For 9 crystals of three elements, the table lists densities of states near the Fermi level. These are calculated values, obtained with WC in FLEUR. I should mention that the crystal structures were relaxed beforehand with PBE, not with the method used here. The mean atomic masses come straight from the chemical formulae rather than from the calculations.

```
crystal,DOS within 0.2 eV of the Fermi level (states/eV per atom),mean atomic mass (u)
TiNbN2 (P4/mmm),0.460,42
InPd5P (P4/mmm),0.161,97
Al3Ni2Rh (P-3m1),0.564,50
CoPdSi (half-Heusler),0.620,64
AuHg2Bi (F-43m),0.548,202
LaFe3Sn2 (P6/mmm),1.021,91
SmGa3Pt (I-4m2),2.603,111
LaPd2Si2 (I4/mmm),0.524,82
TaCdO3 (cubic perovskite),0.390,68
```

The density of states near the Fermi level ranges from 0.161 states/eV per atom for InPd5P up to 2.603 states/eV per atom for SmGa3Pt. There is no obvious link between the mean atomic mass and the density of states near the Fermi level here.